# Films that contain molybdenum: calculated surface energy, work function and density of states near the Fermi level

Listed below are the calculated surface energy, work function and density of states near the Fermi level of 10 films that contain molybdenum. The calculations were done with PBEsol in VASP.

```
crystal         crystal structure    film  surface energy (J/m²)  work function (eV)  DOS within 0.2 eV of the Fermi level (states/eV per atom)
Ti2Mo3(100)                  C2/m   6.3 Å                   2.55               3.430                                                        1.3
Ta3Mo2(010)                  Fmmm   9.2 Å                   2.75               4.792                                                        0.9
OsMo(11-20)               WC type   5.5 Å                   3.26               4.545                                                        0.9
CrMo(010)                    Cmmm  12.8 Å                   3.02               4.652                                                        0.8
HfMoSi(100)                  Pnma  13.8 Å                   3.17               3.378                                                        0.5
W2MoSi5Ge(010)                 Cm   4.6 Å                   2.31               4.569                                                        0.5
Ta2MoSi6(001)                C222  19.6 Å                   2.50               4.045                                                        0.5
WMo3N4(11-20)               P-6m2   4.3 Å                   2.74               4.153                                                        0.5
MoSiC2(11-20)              P6_3mc   6.2 Å                   2.06               4.809                                                        0.4
ReMoTe2S2(110)               Imm2  15.0 Å                   0.58               4.742                                                        0.3
```

Among the crystals in the table, Ti2Mo3(100) has the highest density of states near the Fermi level (1.3 states/eV per atom) and ReMoTe2S2(110) has the lowest density of states near the Fermi level (0.3 states/eV per atom). Looking down the table, one sees that the surface energy mostly follows the density of states near the Fermi level: crystals with a higher density of states near the Fermi level usually have a higher surface energy. Ti2Mo3(100) is an exception to this trend: its density of states near the Fermi level is higher than that of HfMoSi(100) (1.3 states/eV per atom against 0.5 states/eV per atom), yet its surface energy is lower (2.55 J/m² against 3.17 J/m²). Averaged over the 4 crystals that contain silicon, the density of states near the Fermi level is 0.5 states/eV per atom. For the others, the mean is 0.8 states/eV per atom.